Point defects in crystals that contain tungsten, change in volume per atom and distance to the site's neighbours

Below are 11 point defects in crystals that contain tungsten with their change in volume per atom and distance to the site's neighbours. I computed every value in VASP 6.6.1 at the PBE+D3(BJ) level.

```
crystal     crystal structure                                                                defect  change in volume (%)  mean distance to neighbours (Å)
W4TeS7                   P3m1                                                                25% Bi                   8.3                            2.702
WSe2                 P6_3/mmc  Ga-doped, −4.5% biaxial strain in the (0001) plane, cell of 24 atoms                   2.9                            2.626
NbWS4                   P-3m1                                                              16.7% In                   2.4                            2.623
TaWSe2S2                 P3m1                                             Y-doped, cell of 36 atoms                   2.1                            2.719
ReWMo2S8                 Pmm2                                            Sc-doped, cell of 24 atoms                   1.3                            2.466
WMoTe2S2                   Pm                                                                25% As                  -0.3                            2.680
WMoS4                   P-6m2    Sb-doped, +2% biaxial strain in the (0001) plane, cell of 24 atoms                  -0.3                            2.524
NbWSe2S2                P-6m2                                                               12.5% N                  -0.6                            1.995
VWS4                    P-6m2                                                               6.25% P                  -0.9                            2.422
W3MoTe2Se6               Pmm2                                             P-doped, cell of 24 atoms                  -1.2                            2.405
TaWSeS3                  P3m1                                            Cl-doped, cell of 24 atoms                  -1.3                            2.480
```

I find the largest distance to the site's neighbours for Y-doped TaWSe2S2 (2.719 Å) and the smallest distance to the site's neighbours for NbWSe2S2 with 12.5% N (1.995 Å). As a rule, the distance to the site's neighbours is larger where the change in volume per atom is larger, though not in every case. Compare NbWSe2S2 with 12.5% N with Cl-doped TaWSeS3. With -0.6 % against -1.3 %, NbWSe2S2 with 12.5% N has a larger change in volume per atom, yet its distance to the site's neighbours of 1.995 Å is smaller than the 2.480 Å of Cl-doped TaWSeS3.